The minimum optical phonon frequency and Debye temperature given here for 9 crystals with the half-Heusler structure are calculated values (LDA, Quantum ESPRESSO).

```
crystal,min. optical phonon at Γ (cm⁻¹),elastic Debye temperature (K)
SrMgGe,176.07,266
BaHF,196.77,289
ZrPdGe,192.50,349
TiPdGe,213.99,362
CoPtSi,237.80,373
RuWSi,218.03,376
ScCuSn,194.72,384
ScNiAs,224.45,470
TiNiGe,253.07,506
```

A higher Debye temperature is mostly accompanied by a higher minimum optical phonon frequency in this table. ScCuSn and TiPdGe do not follow this trend. ScCuSn has the higher Debye temperature (384 K against 362 K), but its minimum optical phonon frequency is lower (194.72 cm⁻¹ against 213.99 cm⁻¹). Among the listed crystals, the minimum optical phonon frequency is highest for TiNiGe (253.07 cm⁻¹) and lowest for SrMgGe (176.07 cm⁻¹).